# Table of distance to the site's neighbours and change in volume per atom: point defects in crystals that contain gallium

The table lists the distance to the site's neighbours and change in volume per atom of 10 point defects in crystals that contain gallium, calculated with PET-OMat-S in UPET.

```
crystal     crystal structure                                                             defect  mean distance to neighbours (Å)  change in volume (%)
GaIn2P3                 I-4m2  Ge-doped, −1% biaxial strain in the (001) plane, cell of 30 atoms                           2.3865                 0.164
AlGaO3                   C2/m                                                           16.7% Ti                           2.0167                 0.045
ScAl2GaN4                Pmm2                                                             25% Cd                           2.2684                 6.668
GaAs                 wurtzite                                         Br-doped, cell of 48 atoms                           2.8386                 1.914
Ga3Te4                  Fd-3m                                         Ge-doped, cell of 28 atoms                           2.9453                 0.346
Ga2AsP                    R3m                                          C-doped, cell of 28 atoms                           2.0360                -4.633
Ga3Sb2P                  P3m1                                                           16.7% Ge                           2.6068                 1.685
NbGaO4                   C2/m                                                             25% Zn                           2.1118                 1.397
GaIn5As4P2                 Pm                                         Cd-doped, cell of 24 atoms                           2.6227                -0.310
AlGa3O6                    Cm                                                            16.7% N                           2.0486                 2.473
```

The distance to the site's neighbours is largest for Ge-doped Ga3Te4, at 2.9453 Å, and smallest for AlGaO3 with 16.7% Ti, at 2.0167 Å. Sorting by distance to the site's neighbours gives no clear order in change in volume per atom.

Similar in distance to the site's neighbours, at 2.0360 Å and 2.0486 Å, C-doped Ga2AsP and AlGa3O6 with 16.7% N differ clearly in change in volume per atom, at -4.633 % and 2.473 %. The 3 crystals that contain oxygen have a mean distance to the site's neighbours of 2.0590 Å, the others one of 2.5292 Å.